Table of density and volume per atom for crystals that contain rhenium

For 13 crystals that contain rhenium the density and volume per atom were computed with WC, using SIESTA 5.4.2, and the results are listed below. Keep in mind that the average atomic mass is simply worked out from the formula and involves no calculation of the crystal.

```
crystal	structure	density (g/cm³)	volume per atom (Å³)	mean atomic mass (u)
NaReO4	I4_1/a	5.50	13.74	45.5
ReMoO6	Pmm2	5.80	13.54	47.3
CrReO4	P-43m	6.14	13.61	50.4
Ba2NaReO6	Fm-3m	6.78	14.19	58.0
ReO3	ReO3 type	7.31	13.30	58.6
AgReO4	I4_1/a	7.32	13.54	59.7
BaNaRePbO6	F-43m	7.79	13.85	65.0
Cd2Re2O7	Fd-3m	8.76	12.22	64.5
NbReSi	P-62m	11.48	14.82	102.4
TaReB	Fmmm	16.92	12.37	126.0
NbRe3	Cmmm	17.56	15.40	162.9
HfRe2	P6_3/mmc	17.94	17.00	183.6
Re3B	Cmcm	19.17	12.33	142.4
```

Of all the entries, Re3B comes out with the highest density (19.17 g/cm³) and NaReO4 with the lowest (5.50 g/cm³). On the whole, the density rises along with the mean atomic mass: where the mean atomic mass is higher, the density is usually higher too. The trend does not hold everywhere. BaNaRePbO6 has a higher mean atomic mass than Cd2Re2O7 (65.0 u vs. 64.5 u), and still its density (7.79 g/cm³) is lower than that of Cd2Re2O7 (8.76 g/cm³). BaNaRePbO6 ends up less dense even though its atoms weigh more on average. They are simply spread out more, with a volume per atom of 13.85 Å³ against 12.22 Å³ for Cd2Re2O7. Because density is mean atomic mass over volume per atom, this is enough to put BaNaRePbO6 below Cd2Re2O7. Averaged over the 8 entries that contain oxygen, the density is 6.92 g/cm³, compared with 16.61 g/cm³ for the remaining ones.